Computed density, volume per atom and formation energy of crystals that contain tin

The table lists 9 crystals that contain tin together with their density, volume per atom and formation energy, calculated with PBEsol in GPAW.

```
crystal            density (g/cm³)  volume per atom (Å³)  formation energy (eV/atom)
CsSnIBr2 (P4/mmm)             4.33                 41.29                      −1.271
ZnSn5O6 (P-3m1)               7.15                 14.62                      −0.899
Li5Sn2 (R-3m)                 3.64                 17.74                      −0.428
CoCu2SnS4 (Fmm2)              4.81                 18.69                      −0.348
CuAgPdSn (P2_1)              10.36                 15.89                      −0.204
FeNi2Sn3 (Cmmm)               8.78                 16.69                      −0.201
In2Cu9Sn (P-3m1)              9.27                 13.74                       0.002
Si2Ge2SnPb (Cm)               5.59                 26.12                       0.172
WSnC2 (P3m1)                  9.54                 14.21                       0.800
```

Crystals with a higher density tend to have a smaller volume per atom. The tendency does not hold for CuAgPdSn and In2Cu9Sn. With a density of 10.36 g/cm³, CuAgPdSn exceeds In2Cu9Sn (9.27 g/cm³), but the volume per atom of CuAgPdSn, 15.89 Å³, is larger than that of In2Cu9Sn, 13.74 Å³. The atoms of CuAgPdSn are on average heavier than those of In2Cu9Sn, at 99 u against 77 u. This is the reason why CuAgPdSn is denser despite its larger volume per atom.

Not all of these crystals are necessarily accessible in practice. Calculations of this kind do not settle the question, and some of the crystals exist only on paper.